For 18 crystals that contain calcium, the bulk modulus, volume per atom, elastic constant C44 and formation energy come from calculations with PET-MAD-S 1.6 in UPET 0.3.1. The table collects them.

```
crystal             bulk modulus (GPa)  volume per atom (Å³)  C44 (GPa)  formation energy (eV/atom)
SrCaPt10 (P6/mmm)                166.7                  18.4       74.2                      −0.593
Ca2MgF6 (P-3m1)                   91.5                  12.3       62.5                      −4.052
CaMgNF (I-4m2)                    88.0                  13.4       50.1                      −2.057
CaZn3Cu2 (P6/mmm)                 76.0                  16.0       47.3                      −0.268
CaAl2 (P6/mmm)                    47.1                  22.5       45.8                      −0.278
CaMgS2 (P4/mmm)                   67.5                  20.6       40.2                      −2.024
Ca3TeC (Pm-3m)                    52.8                  24.9       40.0                      −0.747
CaSe (rock salt)                  51.2                  26.2       28.9                      −2.325
Ca2CdSe2F2 (P-4m2)                59.1                  20.0       27.4                      −2.674
CaCu2 (I4/mmm)                    56.8                  17.9       26.3                       0.033
CaCd2SbP (P3m1)                   50.5                  25.5       24.3                      −0.619
Ca4InBi (P4mm)                    28.8                  33.6       21.4                      −0.651
Ca3SbCl3 (Pm-3m)                  33.7                  30.0       18.0                      −2.174
CaAl4PbTe8 (P422)                 28.4                  32.3       14.8                      −0.746
Cs2CaZnBr6 (Fm-3m)                25.9                  33.1       14.3                      −1.951
KCaI3 (P4/mbm)                    17.2                  43.6        6.8                      −1.917
CaP2C (R-3m)                      33.6                  26.8        2.7                      −0.153
CaAs2C (R-3m)                     32.8                  29.3        2.4                       0.099
```

- The bulk modulus and the elastic constant C44 tend to rise together. A higher bulk modulus usually comes with a higher elastic constant C44.
- An exception to the trend: Ca2CdSe2F2 has a higher bulk modulus than CaAl2 (59.1 GPa against 47.1 GPa), but a lower elastic constant C44 (27.4 GPa against 45.8 GPa).
- Of all crystals in the table, SrCaPt10 has the highest elastic constant C44 and CaAs2C the lowest.
- The mean elastic constant C44 is 50.9 GPa for the 3 crystals that contain magnesium, and 26.3 GPa for the others.